All values below come from PET-OMat-S calculations in UPET 0.3.1 and give the maximum shift of a host atom and defect formation energy of 16 point defects in crystals that contain oxygen.

| crystal | crystal structure | defect | max. shift of a host atom (Å) | defect formation energy (eV) |
|---|---|---|---|---|
| SiGeO4 | I-4 | Ge vacancy, cell of 29 atoms | 1.015 | 9.517 |
| Ta2O5 | C2/c | O interstitial, cell of 29 atoms | 0.731 | 5.818 |
| HfTiSi2O8 | I-4m2 | Si vacancy (site 1 of 2), cell of 35 atoms | 0.678 | 13.517 |
| Sr3LiSbO6 | R-3c | Sr vacancy, cell of 43 atoms | 0.538 | 7.777 |
| AlInO3 | Cm | In vacancy (4-fold site), cell of 29 atoms | 0.414 | 6.995 |
| Si2SnO6 | C2 | Sn vacancy, cell of 35 atoms | 0.353 | 11.568 |
| LiTaO3 | R3c | Li-on-Ta antisite, cell of 40 atoms | 0.335 | 12.390 |
| Y2Zr2O7 | Fd-3m | Y vacancy, cell of 43 atoms | 0.309 | 13.167 |
| RuO2 | P4_2/mnm | Ru vacancy, cell of 23 atoms | 0.245 | 2.797 |
| GaIn3O6 | R3 | Ga vacancy, cell of 39 atoms | 0.244 | 9.033 |
| Cd2GeSnO6 | R3 | Cd vacancy (site 2 of 2), cell of 39 atoms | 0.147 | 4.762 |
| Mg2ZnO3 | Pmmm | Mg vacancy (site 1 of 3), cell of 47 atoms | 0.147 | 7.174 |
| ZrHf2TiO8 | P2 | Ti-on-Hf antisite (site 2 of 2), cell of 36 atoms | 0.141 | 1.741 |
| Al3GaO6 | R3 | Ga-on-Al antisite (site 2 of 3), cell of 40 atoms | 0.073 | 3.119 |
| ZrHfSe2O2 | Pmm2 | Hf-on-Zr antisite, cell of 24 atoms | 0.030 | -0.101 |
| MgZn5O6 | Cm | Mg-on-Zn antisite (site 5 of 5), cell of 24 atoms | 0.029 | -2.403 |

Of all entries, the Si vacancy in HfTiSi2O8 has the highest defect formation energy, 13.517 eV, and the Mg-on-Zn antisite in MgZn5O6 the lowest, -2.403 eV. Sorting by defect formation energy roughly sorts by maximum shift of a host atom too: the higher the defect formation energy, the larger the maximum shift of a host atom, on the whole. Not every pair follows the rule. The defect formation energy of the Y vacancy in Y2Zr2O7 is higher than that of the O interstitial in Ta2O5, 13.167 eV against 5.818 eV, yet its maximum shift of a host atom, 0.309 Å, is smaller than that of the O interstitial in Ta2O5, 0.731 Å. Crystals that contain silicon (3 in the table) average 11.534 eV in defect formation energy, against 5.559 eV for the others. Each defect is neutral. Atoms removed or added are exchanged with the pure elements.